## The Fermi velocity and volume per atom of crystals that contain cobalt

For 8 crystals that contain cobalt we have calculated the Fermi velocity and volume per atom with rVV10, using the unnamed code, and the results are collected in the following table.

```
crystal   structure  mean Fermi velocity (×10⁵ m/s)  volume per atom (Å³)
CoI2      CdI2 type                           1.129                30.637
ZnCoSe2       P-4m2                           2.494                21.681
CoCuSe2       P-4m2                           2.516                19.652
ThCo2        P6/mmm                           1.320                18.303
CoCuAgSn       Pmmm                           3.421                15.571
Al2CoAg      P4/mmm                           6.681                14.264
Al2Co     CdI2 type                           4.661                13.668
CoBN2         P-6m2                           5.619                11.313
```

The largest volume per atom in the table belongs to CoI2 (30.637 Å³), the smallest to CoBN2 (11.313 Å³). On the whole, the Fermi velocity is lower where the volume per atom is larger. This is a tendency, not a strict law. ZnCoSe2 is an exception: its volume per atom is larger than that of ThCo2 (21.681 Å³ against 18.303 Å³), yet its Fermi velocity is higher, 2.494 ×10⁵ m/s against 1.320 ×10⁵ m/s.